## Formation energy, density of states near the Fermi level and lattice parameter a across crystals of space group P-62m that contain silicon

Here are 9 crystals of space group P-62m that contain silicon. Their formation energy, density of states near the Fermi level and lattice parameter a were calculated with PBEsol in VASP 6.6.1. The mean atomic mass needs no calculation, just the formula.

| crystal | formation energy (eV/atom) | DOS within 0.2 eV of the Fermi level (states/eV per atom) | mean atomic mass (u) | a (Å) |
|---|---|---|---|---|
| NbCoSi | −0.706 | 0.851 | 59.97 | 6.134 |
| NiPdSi | −0.698 | 0.239 | 64.40 | 6.093 |
| VCoSi | −0.605 | 1.114 | 45.99 | 5.901 |
| Zr3Cu4Si2 | −0.578 | 0.377 | 64.89 | 6.298 |
| PdIrSi | −0.574 | 0.646 | 108.91 | 6.274 |
| NbReSi | −0.556 | 0.688 | 102.40 | 6.819 |
| Pt6Si2Ge | −0.555 | 0.205 | 144.36 | 6.624 |
| Pt6Si2Sn | −0.495 | 0.206 | 149.48 | 6.846 |
| Pt6Si2Pb | −0.322 | 0.218 | 159.32 | 6.928 |

The lattice parameter a ranges from 5.901 Å for VCoSi to 6.928 Å for Pt6Si2Pb. Where the mean atomic mass is higher, the lattice parameter a is mostly larger as well. NiPdSi breaks the pattern relative to NbCoSi, with a higher mean atomic mass (64.40 u vs 59.97 u) but a smaller lattice parameter a (6.093 Å vs 6.134 Å). For the 3 entries that contain platinum, the lattice parameter a averages 6.799 Å. The remaining ones average 6.253 Å.